**Crystals of three elements and their calculated bulk modulus and shear modulus**

The following values of bulk modulus and shear modulus were obtained from rev-vdW-DF2 calculations in VASP for 10 crystals of three elements.

```
crystal           bulk modulus (GPa)  shear modulus (GPa)
CrMoS4 (P-6m2)                  55.7                   39
MoTeSe (P-6m2)                  45.3                   33
GeSeS (P3m1)                    37.1                   20
HfNb2Te6 (P-31m)                36.6                   25
GeSnS2 (Pmc2_1)                 33.5                   23
AlSiTe (R-3m)                   33.0                   22
Al3InSe4 (Cm)                   28.6                   17
AlInTe2 (P-6m2)                 22.7                   14
Hg2SeS (P2_1/m)                 21.2                   10
Sb2TeSe4 (C2/m)                 14.3                   11
```

The shear modulus ranges from 10 GPa for Hg2SeS to 39 GPa for CrMoS4. On the whole, a higher bulk modulus goes together with a higher shear modulus in this table. The tendency does not hold for every pair. For GeSeS, the bulk modulus is higher than for GeSnS2 (37.1 GPa and 33.5 GPa), but the shear modulus is lower (20 GPa and 23 GPa).